Computed mean nearest-neighbour distance, density and formation energy: crystals of space group R-3m

The table lists the mean nearest-neighbour distance, density and formation energy of 9 crystals of space group R-3m, as calculated with SevenNet-0+D3(BJ) in SevenNet.

```
crystal         mean nearest-neighbour distance (Å)  density (g/cm³)  formation energy (eV/atom)
Sb2Te3                                         3.03             6.64                     −0.1490
Sb2Se3                                         2.83             6.06                     −0.3060
ZrTiO4                                         2.08             5.50                     −3.1487
Ba2SrZr2Nb2O12                                 2.17             5.47                     −3.0706
LiAgF2                                         2.04             5.26                     −1.9469
Cs2CdSe2O6                                     2.05             5.06                     −1.3729
Sb2S3                                          2.70             4.78                     −0.3528
Rb2Sn2O3                                       2.35             4.71                     −1.5326
SrCa2Zr2Nb2O12                                 2.13             4.49                     −2.9887
```

Of all crystals in the table, ZrTiO4 has the lowest formation energy (−3.1487 eV/atom) and Sb2Te3 the highest (−0.1490 eV/atom). In general, the mean nearest-neighbour distance is larger where the formation energy is higher.

This does not hold for every pair. Cs2CdSe2O6 has a higher formation energy than Ba2SrZr2Nb2O12 (−1.3729 eV/atom against −3.0706 eV/atom), but a smaller mean nearest-neighbour distance (2.05 Å against 2.17 Å). The formation energy increases at every step down the group in the series Sb2S3 −0.3528 eV/atom, Sb2Se3 −0.3060 eV/atom, Sb2Te3 −0.1490 eV/atom.